## Volume per atom and density of crystals of space group P3m1

LDA calculations in VASP 6.6.1 supply the volume per atom and density for the 19 crystals of space group P3m1 of this table. No calculation is needed for the mean atomic mass, which the formula fixes.

```
crystal     volume per atom (Å³)  density (g/cm³)  mean atomic mass (u)
HgPbSeS                   30.800             6.99                129.71
GeSn                      28.188             5.64                 95.67
AuSbSe2                   27.770             7.13                119.17
SiPbAs2                   26.205             6.10                 96.28
CdHgSeS                   26.069             6.75                106.01
Si3Ge3Sn2                 23.847             4.70                 67.45
Sn2SeS3                   22.614             5.05                 68.76
AlAuSeS                   22.541             6.17                 83.75
Mo2TeSe3                  20.563             7.49                 92.74
GeSeS                     20.085             5.06                 61.22
MgZn2S3                   19.708             3.53                 41.87
Mo2Se3S                   18.840             6.77                 76.81
AlGePbH                   18.023             7.09                 76.95
HfSiSnC                   17.288             8.10                 84.32
Si3Ge2SnC2                16.731             4.62                 46.53
Cu2SeO                    14.163             6.51                 55.52
Ni2AuPtSi2                13.458            11.63                 94.27
TiMo3C4                   11.421             6.97                 47.97
HfTi2CN2                  10.054             8.65                 52.37
```

At 30.800 Å³, the volume per atom of HgPbSeS is the largest in the table. That of HfTi2CN2, at 10.054 Å³, is the smallest. Crystals with a higher mean atomic mass tend to have a larger volume per atom, though not in every case.

Ni2AuPtSi2 runs against this: its mean atomic mass is higher than that of Si3Ge3Sn2 (94.27 u against 67.45 u), yet its volume per atom is smaller (13.458 Å³ against 23.847 Å³). For the 4 crystals that contain carbon, the mean volume per atom comes to 13.873 Å³. For the others it comes to 22.192 Å³.